# Computed electron affinity and ionisation energy, films that contain selenium

Calculations with PBE in VASP gave the electron affinity and ionisation energy shown below for 10 films that contain selenium. Structures: relaxed in advance with LDA, not with the method used for these values.

| crystal | crystal structure | film | electron affinity (eV) | ionisation energy (eV) |
|---|---|---|---|---|
| NaAlSeS(11-20) | R3m | 5.4 Å | 2.8 | 4.55 |
| MgSnSeS(11-20) | R3m | 3.9 Å | 2.9 | 5.17 |
| K2Se3(110) | Cmc2_1 | 17.9 Å | 3.4 | 4.22 |
| Pb2TeSe(11-20) | R-3m | 4.4 Å | 3.4 | 4.64 |
| Pb3TeSeS(11-20) | P3m1 | 8.6 Å | 3.6 | 4.62 |
| SnPb2TeSe2(110) | I4/mmm | 9.2 Å | 3.7 | 3.93 |
| Ge2SnTe2Se(11-20) | P3m1 | 4.1 Å | 3.9 | 4.52 |
| Li2Bi2Se3S(100) | Imm2 | 14.0 Å | 4.0 | 4.79 |
| CdHgSeS(11-20) | P3m1 | 8.4 Å | 4.3 | 5.66 |
| PdPtSe2S2(001) | P2_1/c | 11.3 Å | 4.6 | 4.59 |

For these crystals, the ionisation energy is not a useful indicator of the electron affinity. Pb3TeSeS(11-20) and PdPtSe2S2(001) have nearly the same ionisation energy (4.62 eV and 4.59 eV) but clearly different electron affinities (3.6 eV and 4.6 eV). The electron affinity ranges from 2.8 eV for NaAlSeS(11-20) to 4.6 eV for PdPtSe2S2(001).